Calculated mean nearest-neighbour distance, band gap, effective electron mass and formation energy of crystals of three elements

Using SIESTA at the revPBE+D3 level, we calculated the mean nearest-neighbour distance, band gap, effective electron mass and formation energy of 10 crystals of three elements. The table summarizes the results.

| crystal | structure | mean nearest-neighbour distance (Å) | band gap (eV) | electron mass (mₑ) | formation energy (eV/atom) |
|---|---|---|---|---|---|
| MgCdI4 | P2_1/m | 2.7856 | 2.55 | 0.34 | -1.1381 |
| Zn2CdTe3 | C222_1 | 2.6941 | 1.21 | 0.09 | -0.3050 |
| Al2SbAs | Cm | 2.5285 | 1.13 | 0.33 | -0.3212 |
| Sr2CaO3 | P-3m1 | 2.5138 | 3.41 | 0.52 | -2.9471 |
| Li2AuCl3 | Cmcm | 2.4630 | 2.01 | 0.69 | -1.3786 |
| In4GeO8 | C2/m | 2.0490 | 0.83 | 0.20 | -1.5110 |
| AlInO3 | Cm | 1.9149 | 1.87 | 0.25 | -2.1033 |
| MgSiO3 | R32 | 1.8578 | 4.75 | 0.37 | -2.6266 |
| ZnSiO3 | R32 | 1.8495 | 3.26 | 0.31 | -2.0777 |
| Al4GeO8 | C2/m | 1.8136 | 3.69 | 0.44 | -2.7023 |

In most cases, the band gap is smaller where the formation energy is higher. The trend does not hold for MgCdI4 and In4GeO8. Although the formation energy of MgCdI4 is higher (-1.1381 eV/atom versus -1.5110 eV/atom), its band gap, 2.55 eV, is larger than that of In4GeO8, 0.83 eV. Likewise, MgSiO3 combines a higher formation energy than Sr2CaO3 (-2.6266 eV/atom vs. -2.9471 eV/atom) with a larger band gap (4.75 eV vs. 3.41 eV).